## Calculated mean nearest-neighbour distance and formation energy for crystals that contain silver

This table holds calculated values of the mean nearest-neighbour distance and formation energy for 14 crystals that contain silver. The calculations were done in the unnamed code at the r2SCAN+SOC level.

```
crystal,structure,mean nearest-neighbour distance (Å),formation energy (eV/atom)
Na2Ag7P3,C2/m,2.447,0.04
ScAgSe2,I-42d,2.595,-1.15
TiAgRuW,P4mm,2.672,0.04
Mg2GaAgTe4,I-42m,2.700,-0.68
AgAuPdSn2,P3m1,2.744,-0.10
Ti2AlAg,P3m1,2.775,-0.10
CdAg2SnTe4,I-42m,2.793,-0.26
AgPt7,Fm-3m,2.795,0.00
MgAgSn,half-Heusler,2.804,-0.15
Zr4Ti4ZnAg3,I4mm,2.837,-0.07
Ag3Pt,Cu3Au type,2.864,0.00
Zr4Ti4Ag3Hg,I4mm,2.866,-0.09
BaAgP,P6_3/mmc,2.875,-0.89
Ag3Au2,R-3m,2.886,-0.05
```

If we compare the formation energy with the mean nearest-neighbour distance, no consistent pattern appears for these crystals.